Crystals of space group Im-3: lattice parameter a, net spin moment per atom and formation energy

With PBE+U in VASP 6.6.1, the lattice parameter a, net spin moment per atom and formation energy were calculated for 14 crystals of space group Im-3. The table collects the results. Unlike the other columns, the mean atomic mass was not calculated but taken from the formula.

```
crystal      a (Å)  mean atomic mass (u)  net moment per atom (μB)  formation energy (eV/atom)
LiCr4Co3O12   7.34                  29.2                       0.2                      -1.806
MgTi4Co3O12   7.46                  29.2                       0.5                      -2.702
LiMn3Fe4O12   7.46                  29.4                       1.5                      -1.714
CaTi4Co3O12   7.50                  30.0                       0.5                      -2.828
NaMn4Co3O12   7.36                  30.6                       1.0                      -1.650
YFe4Co3O12    7.46                  34.1                       0.2                      -1.767
Mn3CdCo4O12   7.34                  35.2                       0.9                      -1.484
LaFe7O12      7.58                  36.1                       0.2                      -1.884
GdMn4P12      7.93                  44.0                       0.1                      -0.479
SrCo3Sn4O12   7.84                  46.6                       0.1                      -1.951
CaCo3Pt4O12   7.62                  59.5                       0.5                      -1.269
EuOs4P12      8.13                  75.6                       0.4                      -0.558
EuPt4Ge12     8.76                 106.1                       0.4                      -0.359
Gd12Mn6Sn     9.94                 122.9                       4.1                       0.044
```

Averaged over the 10 crystals that contain oxygen, the lattice parameter a is 7.50 Å, against 8.69 Å for the rest. Sorting by mean atomic mass brings out a trend: the lattice parameter a is mostly larger where the mean atomic mass is higher, even if not in every case. One exception is Mn3CdCo4O12: its mean atomic mass is higher than that of MgTi4Co3O12 (35.2 u against 29.2 u), yet its lattice parameter a is smaller, at 7.34 Å against 7.46 Å.